Density, volume per atom and band gap, calculated for crystals of space group R-3m that contain selenium

This brief covers 8 crystals of space group R-3m that contain selenium. Their density, volume per atom and band gap were calculated with PBEsol, run in GPAW. The mean atomic mass column follows directly from each formula and was not calculated.

| crystal | density (g/cm³) | volume per atom (Å³) | band gap (eV) | mean atomic mass (u) |
|---|---|---|---|---|
| CsScSe2 | 4.960 | 28.103 | 1.159 | 84.0 |
| MgCdSe2 | 5.744 | 21.297 | 0.563 | 73.7 |
| CsLaSe2 | 5.104 | 34.953 | 2.050 | 107.4 |
| Ag2PSe | 7.373 | 18.336 | 0.000 | 81.4 |
| Y2SeC | 5.747 | 19.417 | 0.000 | 67.2 |
| CsYSe2 | 5.051 | 31.210 | 1.656 | 94.9 |
| ZnNiSe2 | 7.111 | 16.465 | 0.000 | 70.5 |
| LiInSe2 | 5.507 | 21.084 | 0.802 | 69.9 |

Where the volume per atom is larger, the band gap is mostly larger too. Compare MgCdSe2 with LiInSe2: the volume per atom is 21.297 Å³ against 21.084 Å³, so larger for MgCdSe2, while the band gap of MgCdSe2 is smaller, 0.563 eV against 0.802 eV.

PBEsol tends to give band gaps below the measured values.